The data cover 18 crystals that contain tin. Their densities of states near the Fermi level were computed in PySCF at the LDA level. These calculations start from structures relaxed with PBE+D3(BJ). The mean atomic mass was taken from the formula, not from the calculations.

\begin{tabular}{lrrr}
\hline
crystal & structure & DOS within 0.2 eV of the Fermi level (states/eV per atom) & mean atomic mass (u) \\
\hline
MoSnSeS3 & P3m1 & 0.30 & 64.97 \\
SnO & P4/nmm & 0.04 & 67.35 \\
TaSnS4 & P-6m2 & 0.45 & 71.32 \\
MoSnSe2S2 & P3m1 & 0.27 & 72.79 \\
SnSeS & R3m & 0.33 & 76.58 \\
ReSnSeS3 & P3m1 & 0.51 & 80.01 \\
SnSe2 & P6\_3/mmc & 0.42 & 92.22 \\
Sn2TeSe2S & P3m1 & 0.45 & 92.50 \\
SnTeS & P-6m2 & 0.43 & 92.79 \\
ReSnSe3S & P3m1 & 0.57 & 95.65 \\
Sn2TeSe3 & P3m1 & 0.51 & 100.32 \\
HfSnSe4 & P2/m & 0.25 & 102.18 \\
Sn3Te2Se4 & P-3m1 & 0.29 & 103.02 \\
PtSnSe4 & C2/m & 0.12 & 104.95 \\
ZrSn2Te3Se3 & P3m1 & 0.32 & 105.37 \\
NbSn2Te3Se3 & P3m1 & 0.59 & 105.56 \\
HfSnTeSe3 & Cm & 0.31 & 110.29 \\
SnTe2 & CdI2 type & 0.53 & 124.64 \\
\hline
\end{tabular}

These data show no clear dependence of the density of states near the Fermi level on the mean atomic mass. ZrSn2Te3Se3 and NbSn2Te3Se3 agree closely in mean atomic mass, with 105.37 u and 105.56 u. They differ clearly in density of states near the Fermi level, with 0.32 states/eV per atom and 0.59 states/eV per atom.